**Calculated densities of states near the Fermi level of crystals of space group P4/nmm**

We calculate the densities of states near the Fermi level of 10 crystals of space group P4/nmm. We use PBE and run the calculations in FLEUR MaX-R8.1. The table below shows the results. r2SCAN provides the relaxed structures. The calculations here start from them. We list the mean atomic mass for comparison. It comes from the formula, not from the calculations.

```
crystal   DOS within 0.2 eV of the Fermi level (states/eV per atom)  mean atomic mass (u)
TiAu                                                          0.523                   122
ZrCuSi2                                                       0.389                    53
NbAu                                                          0.660                   145
TaNb                                                          1.468                   137
NbAg                                                          0.804                   100
TiAg                                                          0.482                    78
CaBe2Ge2                                                      0.135                    41
GaAu                                                          0.300                   133
NbW                                                           0.655                   138
Be2CdGe2                                                      0.200                    55
```

The density of states near the Fermi level ranges from 0.135 states/eV per atom for CaBe2Ge2 to 1.468 states/eV per atom for TaNb. As a rule, a higher density of states near the Fermi level comes with a higher mean atomic mass. The rule is a tendency, not a law. An exception is TaNb against NbAu: TaNb has the higher density of states near the Fermi level of the two (1.468 states/eV per atom against 0.660 states/eV per atom), yet its mean atomic mass of 137 u is lower than that of NbAu (145 u). We see the same break with NbAg and GaAu. For NbAg, the density of states near the Fermi level is 0.804 states/eV per atom and the mean atomic mass is 100 u. For GaAu, the density of states near the Fermi level is 0.300 states/eV per atom and the mean atomic mass is 133 u. So NbAg has the higher density of states near the Fermi level, yet its mean atomic mass is lower. The 4 crystals that contain niobium have a mean density of states near the Fermi level of 0.897 states/eV per atom. The others have a mean of 0.338 states/eV per atom.